**Computed defect formation energy, outward shift of the neighbours, maximum shift of a host atom and density of states near the Fermi level of point defects in crystals that contain silicon**

This page collects 10 point defects in crystals that contain silicon together with their defect formation energy, outward shift of the neighbours, maximum shift of a host atom and density of states near the Fermi level, which we calculated with PBEsol using GPAW.

```
crystal      crystal structure                                                            defect  defect formation energy (eV)  mean outward shift of neighbours (Å)  max. shift of a host atom (Å)  DOS within 0.4 eV of the Fermi level (states/eV per atom)
Ti2SiGe                   Pmmm                               Si-on-Ge antisite, cell of 32 atoms                         -0.19                                 -0.03                          0.078                                                      0.638
Si4Ge3C                   Amm2                Ge-on-Si antisite (next to 4 Ge), cell of 32 atoms                          0.18                                  0.04                          0.045                                                      0.160
WMoSi2Ge2                 P4mm  Ge-on-Si antisite (next to 5 Ge, 4 Mo and 1 W), cell of 24 atoms                          0.50                                  0.02                          0.023                                                      0.196
Si3Ge4Sn                  P3m1              Ge vacancy (next to 1 Ge and 3 Sn), cell of 31 atoms                          0.83                                 -0.42                          0.426                                                      0.203
Si3Ge2C                   P3m1                  C-on-Si antisite (next to 1 C), cell of 24 atoms                          1.33                                 -0.34                          0.341                                                      0.145
Si4Ge4SnC                   Cm                        Si vacancy (site 4 of 4), cell of 29 atoms                          1.47                                 -0.50                          1.626                                                      0.251
Ta3NbSi4C8               I-4m2                        Ta vacancy (site 2 of 2), cell of 31 atoms                          3.18                                  0.10                          0.100                                                      0.348
Ta2W2Si5Ge3                 Pm              Ta vacancy (next to 3 Ge and 7 Si), cell of 23 atoms                          3.47                                 -0.07                          0.192                                                      0.315
Si2Ge5C5                    Pm                  C-on-Si antisite (3-fold site), cell of 24 atoms                          3.49                                 -0.05                          0.331                                                      0.137
W2MoSi6                   Fmmm                                Si-on-W antisite, cell of 27 atoms                          4.48                                  0.03                          0.178                                                      0.234
```

The largest outward shift of the neighbours in the table belongs to the Ta vacancy in Ta3NbSi4C8 (0.10 Å), and the smallest to the Si vacancy in Si4Ge4SnC (-0.50 Å). On the whole, the outward shift of the neighbours runs against the maximum shift of a host atom: where the maximum shift of a host atom is larger, the outward shift of the neighbours tends to be smaller.

The tendency does not hold for the Ta vacancy in Ta3NbSi4C8 and the Ge-on-Si antisite in WMoSi2Ge2. Although the maximum shift of a host atom of the Ta vacancy in Ta3NbSi4C8 is larger (0.100 Å against 0.023 Å), its outward shift of the neighbours is larger than that of the Ge-on-Si antisite in WMoSi2Ge2 (0.10 Å against 0.02 Å). A further exception is found in the Si-on-W antisite in W2MoSi6 and the Si-on-Ge antisite in Ti2SiGe, where the Si-on-W antisite in W2MoSi6 has the larger maximum shift of a host atom of the two (0.178 Å versus 0.078 Å) while its outward shift of the neighbours (0.03 Å) is larger than that of the Si-on-Ge antisite in Ti2SiGe (-0.03 Å). Each defect is neutral, and its energy is computed for atoms exchanged with the pure elements.